**Overview of formation energy, volume per atom and density for crystals that contain zirconium**

This page gives calculated formation energy, volume per atom and density for 20 crystals that contain zirconium. The calculations were done in the unnamed plane-wave code at the PBEsol level.

```
crystal       structure  formation energy (eV/atom)  volume per atom (Å³)  density (g/cm³)
ZrTiGe            P-62m                       -0.83                 17.65              6.6
Ba3ZrSn2O9        P-3m1                       -2.68                 14.19              6.9
Zr2Hf2TiSe10       R-3m                       -1.00                 20.67              7.4
Zr2HfAlN           Cmcm                       -1.05                 16.86              7.9
ZrHfN              Cmmm                       -1.36                 15.41             10.2
ZrTa5Si3C3           Cm                       -0.49                 14.01             11.0
Zr2VWO8            Cmmm                       -2.75                 11.82              6.4
Zr2TiGeO8          Cmm2                       -2.89                 11.27              5.3
ZrTi2Cr2N5          R3m                       -1.31                  9.47              6.3
Ce2ZrSe6          P-3m1                       -1.41                 24.83              6.3
Zr2HfSi3O12          P2                       -3.02                 15.64              3.8
Zr3Si3N8             Pm                       -1.18                 13.50              4.1
ZrTi5O6           P-62m                       -2.70                 10.41              5.7
SrZrAl2O6         I-42m                       -3.10                 10.09              5.4
ZrHf3Mo8            R3m                       -0.15                 17.61             11.0
KLaZr2O6           Amm2                       -3.26                 14.01              5.4
ZrAl2O5            Cmcm                       -3.16                 11.12              4.2
Zr2HfTi2NbN6       Amm2                       -1.76                 10.78              8.1
ZrSnO4             Cmmm                       -2.59                 12.50              6.1
ZrV3N4           I4/mmm                       -1.24                  9.40              6.6
```

For Zr2VWO8 and ZrTi2Cr2N5 the density is nearly the same (6.4 g/cm³ vs. 6.3 g/cm³), but the formation energy differs noticeably (-2.75 eV/atom vs. -1.31 eV/atom). On the whole, the density and the formation energy go up together: a higher density tends to come with a higher formation energy.

Zr2VWO8 and Zr3Si3N8 do not follow this. The density of Zr2VWO8 is higher (6.4 g/cm³ versus 4.1 g/cm³), but its formation energy of -2.75 eV/atom is lower than the -1.18 eV/atom of Zr3Si3N8. Averaged over the 9 crystals that contain oxygen, the density is 5.5 g/cm³. For the rest it is 7.8 g/cm³.